For 13 films with (11-20) faces, the work function and surface energy were calculated with PBE in Quantum ESPRESSO and collected in the table below.

| crystal | crystal structure | film | work function (eV) | surface energy (J/m²) |
|---|---|---|---|---|
| CoPt(11-20) | R-3m | 4.1 Å | 4.98 | 2.038 |
| PtTe(11-20) | R-3m | 7.9 Å | 4.79 | 0.731 |
| IrRu(11-20) | R-3m | 9.5 Å | 4.78 | 2.952 |
| GaAl3N4(11-20) | R-3m | 4.4 Å | 4.53 | 2.919 |
| Pb3SeS2(11-20) | P-3m1 | 6.4 Å | 4.27 | 0.530 |
| HfMoCN(11-20) | P3m1 | 7.5 Å | 4.04 | 2.523 |
| ZrTe(11-20) | NiAs type | 7.5 Å | 3.81 | 0.811 |
| Ti2AlN(11-20) | P6_3/mmc | 4.5 Å | 3.69 | 2.169 |
| LaCuAg(11-20) | P-6m2 | 6.9 Å | 3.44 | 0.994 |
| Sc2TaNbN4(11-20) | P-6m2 | 7.7 Å | 3.42 | 2.816 |
| Y3C2I(11-20) | P-3m1 | 5.6 Å | 3.00 | 1.344 |
| NaRuO2(11-20) | R-3m | 4.7 Å | 2.93 | 1.216 |
| NaTiO2(11-20) | R-3m | 9.0 Å | 2.23 | 0.983 |

Of the crystals listed, CoPt(11-20) had the largest work function, 4.98 eV, and NaTiO2(11-20) had the smallest work function, 2.23 eV. Between the surface energy and the work function, the table revealed no consistent tendency. LaCuAg(11-20) and NaTiO2(11-20) had nearly the same surface energy, 0.994 J/m² and 0.983 J/m², but clearly different values of work function, 3.44 eV and 2.23 eV.